## Table of maximum atomic spin moment and gap between filled and empty levels for titanium-doped crystals

I calculated the maximum atomic spin moment and gap between filled and empty levels of 8 titanium-doped crystals with HSE06, using VASP, and put the results in the table below. I took the crystal structures from an earlier relaxation with PBEsol and did not relax them again.

| crystal | crystal structure | defect | max. spin moment of an atom (μB) | gap between filled and empty levels (eV) |
|---|---|---|---|---|
| CaVO2 | C2/m | Ti-doped, cell of 32 atoms | 2.53 | 1.46 |
| Al4InSb5 | R3m | Ti-doped, cell of 30 atoms | 0.92 | 0.80 |
| GaCuO2 | P6_3/mmc | Ti-doped, cell of 32 atoms | 0.90 | 1.39 |
| GaAl3N4 | Pm-3m | Ti-doped, cell of 32 atoms | 0.82 | 0.48 |
| ScAlO3 | R32 | Ti-doped, cell of 40 atoms | 0.81 | 2.82 |
| Al3AsP2 | P3m1 | Ti-doped, cell of 24 atoms | 0.81 | 0.00 |
| AlInS3 | R3c | Ti-doped, cell of 30 atoms | 0.75 | 0.00 |
| CaV2O6 | C2/m | Ti-doped, cell of 27 atoms | 0.54 | 1.80 |

Averaged over the 4 crystals that contain oxygen, the gap between filled and empty levels is 1.87 eV. For the rest it is 0.32 eV. I can't see any clear relation between the gap between filled and empty levels and the maximum atomic spin moment in this table.